A look at minimum direct gap, ionisation energy, mean nearest-neighbour distance and electron affinity in films with (110) faces

None of the numbers below were measured. The minimum direct gap, ionisation energy, mean nearest-neighbour distance and electron affinity of these 18 films with (110) faces were calculated with LDA in CP2K 2026.2.

| crystal | crystal structure | film | minimum direct gap (eV) | ionisation energy (eV) | mean nearest-neighbour distance (Å) | electron affinity (eV) |
|---|---|---|---|---|---|---|
| TiO2(110) | rutile | 6.5 Å | 2.32 | 7.8 | 1.833 | 5.51 |
| InN(110) | zinc blende | 7.1 Å | 0.68 | 5.6 | 2.094 | 4.99 |
| BAs(110) | zinc blende | 16.9 Å | 1.50 | 5.2 | 2.029 | 4.91 |
| Cd2SeS(110) | P4/mmm | 5.5 Å | 1.47 | 5.4 | 2.642 | 4.91 |
| InAgSe2(110) | I-42d | 8.6 Å | 1.01 | 5.7 | 2.542 | 4.68 |
| GaP(110) | zinc blende | 9.6 Å | 1.59 | 5.4 | 2.321 | 4.59 |
| GaAgSe2(110) | I-42d | 6.3 Å | 1.28 | 5.8 | 2.402 | 4.55 |
| GaN(110) | zinc blende | 8.0 Å | 1.65 | 6.0 | 1.893 | 4.51 |
| CdGeAs2(110) | I-42d | 12.6 Å | 0.76 | 5.0 | 2.448 | 4.42 |
| In2SbAs(110) | I-42d | 11.2 Å | 0.60 | 4.8 | 2.657 | 4.19 |
| GaSb(110) | zinc blende | 17.3 Å | 0.60 | 4.6 | 2.614 | 4.16 |
| GaCuTe2(110) | – | 8 Å, Te at the surface | 1.07 | 4.9 | 2.526 | 3.99 |
| AlSb(110) | zinc blende | 4.4 Å | 1.59 | 5.3 | 2.585 | 3.87 |
| PbSnS2(110) | P4/mmm | 11.8 Å | 0.92 | 4.5 | 2.600 | 3.56 |
| ZnTe(110) | zinc blende | 8.6 Å | 1.99 | 5.3 | 2.568 | 3.27 |
| AlN(110) | zinc blende | 7.8 Å | 2.64 | 5.7 | 1.822 | 3.16 |
| ZrO2(110) | I4_1/amd | 5.7 Å | 3.87 | 7.0 | 1.950 | 3.12 |
| MgO(110) | rock salt | 8.8 Å | 1.84 | 4.7 | 2.034 | 2.90 |

In2SbAs(110) has the largest mean nearest-neighbour distance in the table, at 2.657 Å, and AlN(110) the smallest, at 1.822 Å. The minimum direct gap generally moves against the mean nearest-neighbour distance. Crystals with a larger mean nearest-neighbour distance mostly show a smaller minimum direct gap, even if not all of them do. The trend does not hold for AlSb(110) and InN(110). With 2.585 Å against 2.094 Å, AlSb(110) is the one whose mean nearest-neighbour distance is larger, but its minimum direct gap is larger (1.59 eV against 0.68 eV).